## Computed formation energy, band gap, volume per atom and density for crystals of space group P6_3/m

The table below lists the formation energy, band gap, volume per atom and density of 8 crystals of space group P6_3/m, all calculated with LDA in VASP 6.6.1.

| crystal | formation energy (eV/atom) | band gap (eV) | volume per atom (Å³) | density (g/cm³) |
|---|---|---|---|---|
| YH3O3 | -2.298 | 3.80 | 8.036 | 4.1 |
| LaH3O3 | -2.253 | 3.69 | 9.433 | 4.8 |
| Si3N4 | -1.467 | 4.20 | 10.328 | 3.2 |
| La2Si3O9 | -3.457 | 4.41 | 13.765 | 4.4 |
| AgRu3S3 | -0.161 | 0.00 | 15.280 | 7.9 |
| AgMo3S3 | -0.529 | 0.00 | 16.607 | 7.0 |
| LaCl3 | -2.677 | 3.99 | 24.782 | 4.1 |
| Si3Sb4 | 0.413 | 0.00 | 31.027 | 4.4 |

Averaged over the 3 crystals that contain lanthanum, the band gap is 4.03 eV. For the remaining crystals it is 1.60 eV. As a rule, though not a strict one, the formation energy decreases as the band gap increases. Compare Si3N4 and YH3O3. Si3N4 has the larger band gap, 4.20 eV against 3.80 eV, yet the formation energy of Si3N4, at -1.467 eV/atom, is higher than the -2.298 eV/atom of YH3O3.